Elk 10.4.9 calculations with PBEsol gave the effective hole mass and minimum direct gap of the 6 crystals with the half-Heusler structure in the table. Relaxation of the structures had been done earlier, with PBE. The mean atomic mass is not a calculated result but follows from the formula.

```
crystal  hole mass (mₑ)  minimum direct gap (eV)  mean atomic mass (u)
NaBeAs              0.2                    1.669                    36
CeTeO               1.3                    0.751                    95
CeSO                1.2                    1.187                    63
CeSeO               1.2                    1.002                    78
TiNiSi              1.1                    1.293                    45
HfPtSi              0.4                    2.104                   134
```

Sorting by minimum direct gap roughly reverses the order by effective hole mass, with smaller effective hole masses mostly among crystals of larger minimum direct gap. An exception: HfPtSi has a larger minimum direct gap than NaBeAs (2.104 eV against 1.669 eV), yet its effective hole mass is larger (0.4 mₑ against 0.2 mₑ). In the series CeSO 1.187 eV, CeSeO 1.002 eV, CeTeO 0.751 eV, where one element moves down its group, the minimum direct gap falls at each step.